Here we report the electron affinity, band gap and ionisation energy for 7 films with (110) faces, all calculated with PBE+D3 using VASP. Before these calculations, we relax all crystal structures with PBE.

```
crystal       crystal structure              film  electron affinity (eV)  band gap (eV)  ionisation energy (eV)
InSb(110)           zinc blende            11.7 Å                    4.03          0.503                   4.533
CuInS2(110)               I-42d             5.9 Å                    4.29          0.922                   5.210
GaCuSe2(110)              I-42d             8.0 Å                    4.16          0.990                   5.146
CuBr(110)           zinc blende            12.1 Å                    4.04          1.162                   5.207
SiC(110)            zinc blende  13.9 Å, H-capped                    3.38          1.681                   5.059
NaS2(110)                 I-42d             6.9 Å                    3.34          1.992                   5.336
SiCO4(110)               C222_1             4.5 Å                    2.22          6.338                   8.561
```

At 8.561 eV, the ionisation energy of SiCO4(110) is the highest in the table. InSb(110) sits at the other end with 4.533 eV. In most cases, a crystal whose ionisation energy is higher also has a larger band gap. The tendency does not hold for CuInS2(110) and SiC(110). Although CuInS2(110) has a higher ionisation energy (5.210 eV, against 5.059 eV for SiC(110)), its band gap of 0.922 eV is smaller than the 1.681 eV of SiC(110).